# Crystals of space group F-43m: density of states near the Fermi level and mean nearest-neighbour distance

Below are the density of states near the Fermi level and mean nearest-neighbour distance of 17 crystals of space group F-43m. All values were calculated with PBE using VASP 6.6.1.

```
crystal      DOS within 0.2 eV of the Fermi level (states/eV per atom)  mean nearest-neighbour distance (Å)
TlO4F                                                             2.28                                 2.13
TiCo4Mo                                                           1.78                                 2.47
TiTaRu4                                                           1.28                                 2.68
TaNiWMo                                                           1.13                                 2.71
CoNi2Mo                                                           1.12                                 2.50
SiSnS4                                                            1.04                                 2.18
GaFeNiPt                                                          0.95                                 2.60
BaSrFeBiSe6                                                       0.89                                 2.73
WSiO4                                                             0.87                                 1.67
ScPd5                                                             0.83                                 2.75
MnNiRhGe                                                          0.81                                 2.58
AlFeNiRu                                                          0.81                                 2.55
MgPt4Sn                                                           0.71                                 2.83
Ag2AuBi                                                           0.50                                 3.02
SrZrTiFeO6                                                        0.40                                 2.14
ScTaIr6B                                                          0.38                                 2.25
ZnBe4Cu                                                           0.15                                 2.27
```

The density of states near the Fermi level ranges from 0.15 states/eV per atom for ZnBe4Cu up to 2.28 states/eV per atom for TlO4F. Put side by side, the density of states near the Fermi level and mean nearest-neighbour distance values show no clear pattern. The mean density of states near the Fermi level is 1.34 states/eV per atom among the 3 crystals that contain molybdenum and 0.85 states/eV per atom among those that don't.